# Crystals of space group Cm: minimum direct gap and formation energy

For this exercise I calculated the minimum direct gap and formation energy of 8 crystals of space group Cm with PBE, running VASP, and collected the results in the table below. I did not calculate the mean atomic mass. It comes directly from the chemical formula.

| crystal | mean atomic mass (u) | minimum direct gap (eV) | formation energy (eV/atom) |
|---|---|---|---|
| Zn4CdSnO6 | 49.1 | 1.17 | -1.245 |
| RbNaAu6S4 | 118.2 | 1.14 | -0.286 |
| Zn4Cd4Te7S | 102.3 | 0.47 | -0.455 |
| Ge2As2Te4S | 93.1 | 0.18 | -0.017 |
| B6PN5 | 13.8 | 2.08 | -0.731 |
| Y2Al3BN6 | 29.5 | 2.31 | -1.091 |
| Al3In2BN6 | 33.8 | 1.70 | -0.578 |
| Cd7HgSe2S6 | 83.6 | 0.62 | -0.564 |

No crystal in the table has a minimum direct gap above that of Y2Al3BN6 (2.31 eV) or below that of Ge2As2Te4S (0.18 eV). In most cases, the crystals whose minimum direct gap is larger are those whose mean atomic mass is lower. There are exceptions, such as RbNaAu6S4 and Ge2As2Te4S: RbNaAu6S4 has the larger minimum direct gap (1.14 eV against 0.18 eV), yet its mean atomic mass is higher (118.2 u against 93.1 u). A mean minimum direct gap of 2.03 eV holds for the 3 crystals that contain boron, and one of 0.72 eV for all others.

Keep in mind that these calculations say nothing about whether each crystal can actually be made. Some are known only on paper.